# Maximum zone-centre phonon frequencies without LO shift across crystals that contain germanium

The table lists maximum zone-centre phonon frequencies without LO shift for 9 crystals that contain germanium, calculated with LDA in SIESTA. The mean atomic mass is not a calculated result but follows from the formula.

```
crystal     structure  mean atomic mass (u)  max. phonon at Γ, no LO shift (cm⁻¹)
MgGeSeC           R3m                    47                                782.00
Si3Ge            P3m1                    39                                501.70
Zr2SiGe          Pmmm                    71                                332.92
TiGe        rock salt                    60                                306.66
ScGe        rock salt                    59                                255.27
TiMnIrGe        F-43m                    92                                251.34
GeSb2S4         I-4m2                    63                                230.54
BaGe             Cmcm                   105                                195.02
GeSn2Te2Se      P-3m1                   107                                164.09
```

In most cases, the mean atomic mass decreases as the maximum zone-centre phonon frequency without LO shift increases. Zr2SiGe departs from this. Its maximum zone-centre phonon frequency without LO shift is higher than that of ScGe (332.92 cm⁻¹ against 255.27 cm⁻¹), yet its mean atomic mass is higher (71 u against 59 u). Of the crystals listed, MgGeSeC has the highest maximum zone-centre phonon frequency without LO shift (782.00 cm⁻¹) and GeSn2Te2Se the lowest maximum zone-centre phonon frequency without LO shift (164.09 cm⁻¹).